### Mean nearest-neighbour distances for crystals that contain sulfur

The table lists the mean nearest-neighbour distances of 17 crystals that contain sulfur, calculated with MACE-MPA-0 in MACE 0.3.16. Unlike the other columns, the mean atomic mass follows directly from the formula.

```
crystal             mean nearest-neighbour distance (Å)  mean atomic mass (u)
Hg2SeS (Pmmn)                                     2.800                   128
Ba2Ti2S5O (I4/mmm)                                2.463                    55
TaSnS4 (Cmmm)                                     2.471                    71
Ga4TeSeS2 (Ama2)                                  2.596                    69
Ni3S2 (R32)                                       2.234                    48
SnPb3S4 (Cmmm)                                    2.974                   109
Cd2Sn2SeS3 (Pm)                                   2.802                    80
Zn3TeSeS (Cm)                                     2.436                    72
Ta2CuAgS4 (P3m1)                                  2.398                    83
HgPt2S3 (P-3m1)                                   2.447                   114
Sc2ZrAs2SeS (Pmm2)                                2.648                    63
Ca2Ti2S5O (Fmm2)                                  2.325                    35
Cr3Ag2TeS6 (P-62m)                                2.409                    58
Mg2Hg4SeS5 (P3m1)                                 2.550                    91
Ga2Ag2SeS3 (C2)                                   2.400                    66
LiLaSO (P4/nmm)                                   2.407                    48
LiGaS2 (I-42d)                                    2.345                    35
```

In most cases, the mean atomic mass is higher where the mean nearest-neighbour distance is larger. Compare Ba2Ti2S5O and Ta2CuAgS4: mean nearest-neighbour distance 2.463 Å against 2.398 Å, mean atomic mass 55 u against 83 u. Despite the larger mean nearest-neighbour distance, Ba2Ti2S5O has the lower mean atomic mass. Sc2ZrAs2SeS and HgPt2S3 also go against the tendency. The mean nearest-neighbour distance of Sc2ZrAs2SeS is larger (2.648 Å vs. 2.447 Å), but its mean atomic mass (63 u) is lower than that of HgPt2S3 (114 u). SnPb3S4 has the largest mean nearest-neighbour distance in the table (2.974 Å), and Ni3S2 has the smallest mean nearest-neighbour distance (2.234 Å). Whether each crystal can actually be made is not settled by these calculations. Some are known only on paper.